For 8 crystals of two elements, the band gaps were computed with mTASK, using VASP 6.6.1. The results are given in the table. We took the structures as relaxed with HSE06+D3 and did not relax them again. No calculation was needed for the mean atomic mass, since it follows from the formula.

| crystal | structure | mean atomic mass (u) | band gap (eV) |
|---|---|---|---|
| CS2 | rutile | 25.4 | 4.24 |
| GaS | R-3m | 50.9 | 3.10 |
| Se2C | P4_2/mnm | 56.7 | 3.54 |
| Se2C | rutile | 56.7 | 3.54 |
| P2Se3 | P2_1/c | 59.8 | 3.01 |
| GeBr3 | R-3 | 78.1 | 4.04 |
| MoSe2 | P6_3/mmc | 84.6 | 1.40 |
| Te2C | rutile | 89.1 | 2.13 |

The band gap ranges from 1.40 eV for MoSe2 to 4.24 eV for CS2. Crystals with a higher mean atomic mass mostly have a smaller band gap, though this is a tendency and not a strict rule. GeBr3 and GaS go against this trend. GeBr3 has the higher mean atomic mass of the two (78.1 u against 50.9 u), yet its band gap (4.04 eV) is larger than that of GaS (3.10 eV).